The net spin moments per atom of crystals of three elements

Calculations with PBE in CP2K 2026.2 give the net spin moments per atom of 11 crystals of three elements, collected in the table. Unlike the other columns, the mean atomic mass comes directly from the formula, not from the calculations.

```json
[
  {"crystal": "Fe6SiGe", "structure": "P4/mmm", "net moment per atom (μB)": 1.64, "mean atomic mass (u)": 54.47},
  {"crystal": "CeNO4", "structure": "I4_1/amd", "net moment per atom (μB)": 0.17, "mean atomic mass (u)": 36.35},
  {"crystal": "CrFeO3", "structure": "R3c", "net moment per atom (μB)": 0.00, "mean atomic mass (u)": 31.17},
  {"crystal": "YCrO4", "structure": "I4_1/a", "net moment per atom (μB)": 0.17, "mean atomic mass (u)": 34.15},
  {"crystal": "MnAs2O6", "structure": "P-31m", "net moment per atom (μB)": 0.56, "mean atomic mass (u)": 33.42},
  {"crystal": "Fe2CoRu", "structure": "P4/mmm", "net moment per atom (μB)": 2.11, "mean atomic mass (u)": 67.92},
  {"crystal": "TaVO4", "structure": "Cmc2_1", "net moment per atom (μB)": 0.33, "mean atomic mass (u)": 49.31},
  {"crystal": "VNiSi", "structure": "half-Heusler", "net moment per atom (μB)": 0.32, "mean atomic mass (u)": 45.91},
  {"crystal": "NaFeO2", "structure": "C2/m", "net moment per atom (μB)": 0.00, "mean atomic mass (u)": 27.71},
  {"crystal": "VCrS4", "structure": "P222_1", "net moment per atom (μB)": 0.50, "mean atomic mass (u)": 38.53},
  {"crystal": "MnCd2Rh", "structure": "Heusler", "net moment per atom (μB)": 0.95, "mean atomic mass (u)": 95.67}
]
```

For the 6 crystals that contain oxygen, the net spin moment per atom averages 0.21 μB, compared with 1.10 μB for the rest. A larger net spin moment per atom mostly goes with a higher mean atomic mass. Compared with VNiSi, MnAs2O6 has a larger net spin moment per atom, 0.56 μB against 0.32 μB, and nevertheless a lower mean atomic mass, 33.42 u against 45.91 u.